Here are 18 films that contain aluminium, each with its band gap and ionisation energy as calculated using HSE06@PBE in GPAW 26.7.0. Before any of these values were calculated, the structures were relaxed using PBEsol.

\begin{tabular}{lrrrr}
\hline
crystal & crystal structure & film & band gap (eV) & ionisation energy (eV) \\
\hline
Al2InAs2P(100) & I-4m2 & 6.1 Å & 0.7 & 5.510 \\
Al3Ga2Sb5(100) & C2 & 19.4 Å & 0.9 & 4.831 \\
AlGa5P6(010) & Cm & 5.8 Å & 1.0 & 5.928 \\
Al2GaP3(100) & I-4m2 & 5.8 Å & 1.1 & 6.012 \\
Al3SbAs2(11-20) & P3m1 & 10.3 Å & 1.1 & 5.378 \\
InAlN2(110) & P4/mmm & 8.8 Å & 1.5 & 4.495 \\
Al2AsP(11-20) & R3m & 9.9 Å & 1.5 & 5.908 \\
AlInAsP(11-20) & R3m & 8.1 Å & 1.9 & 5.671 \\
AlInP2(11-20) & P3m1 & 14.0 Å & 2.0 & 5.733 \\
Al6SbAs3P2(10-10) & P31m & 12.0 Å & 2.2 & 5.765 \\
Al2SbP(11-20) & P3m1 & 4.1 Å & 2.3 & 5.868 \\
YAl2N3(110) & Cmc2\_1 & 5.0 Å & 2.7 & 4.224 \\
Al2GaIn2P5(010) & Cm & 4.0 Å & 2.7 & 6.133 \\
AlInO3(11-20) & R3m & 6.5 Å & 3.3 & 7.815 \\
AlN(110) & zinc blende & 13.9 Å & 4.0 & 6.585 \\
LiAlO2(11-20) & R-3m & 7.0 Å & 4.9 & 6.948 \\
AlHO2(010) & Pnma & 7.1 Å & 5.7 & 7.896 \\
TaAlO4(001) & C2/m & 12.3 Å & 5.8 & 8.122 \\
\hline
\end{tabular}

For band gap, TaAlO4(001) sits at the upper end of the table with 5.8 eV and Al2InAs2P(100) at the lower end with 0.7 eV. The band gap and the ionisation energy move together for most of these crystals, a larger band gap generally coming with a higher ionisation energy. One pair that breaks the pattern is YAl2N3(110) and AlGa5P6(010). Although YAl2N3(110) has a larger band gap (2.7 eV, compared with 1.0 eV for AlGa5P6(010)), its ionisation energy is lower (4.224 eV, compared with 5.928 eV). Among the 4 crystals that contain oxygen, the mean band gap comes to 4.9 eV, whereas the other crystals average 1.8 eV.